We calculated the lattice parameter a, formation energy and density of 8 crystals of space group P3m1 that contain carbon with PET-OMat-S. The runs were done in UPET. The table below collects the results. Unlike the other columns, the mean atomic mass comes from the formula.

| crystal | a (Å) | formation energy (eV/atom) | mean atomic mass (u) | density (g/cm³) |
|---|---|---|---|---|
| MoSi3C4 | 3.09 | 0.0158 | 29 | 4.29 |
| HfSi5C6 | 3.16 | -0.1461 | 33 | 4.75 |
| PtSi5SnC5 | 3.20 | 0.0204 | 43 | 5.65 |
| TaSi3C4 | 3.15 | -0.0676 | 39 | 5.69 |
| NbMo2CN2 | 2.93 | -0.5329 | 54 | 8.48 |
| TaNbVC3 | 3.12 | -0.5214 | 60 | 9.43 |
| Hf5TaC4 | 3.27 | -0.7056 | 112 | 12.45 |
| WC | 3.18 | 0.4786 | 98 | 12.68 |

In most cases, the crystals with a higher density also have a higher mean atomic mass. TaSi3C4 and PtSi5SnC5 form an exception. TaSi3C4 leads in density, with 5.69 g/cm³ against 5.65 g/cm³. Its mean atomic mass is lower nonetheless, with 39 u against 43 u. The density follows from two quantities, the mean atomic mass and the volume per atom. Their ratio, in u per Å³, is converted to g/cm³ by a factor of 1.6605. WC has the highest density in the table, at 12.68 g/cm³. MoSi3C4 has the lowest, at 4.29 g/cm³. Averaged over the 4 crystals that contain silicon, the density is 5.10 g/cm³. The other crystals give a mean of 10.76 g/cm³.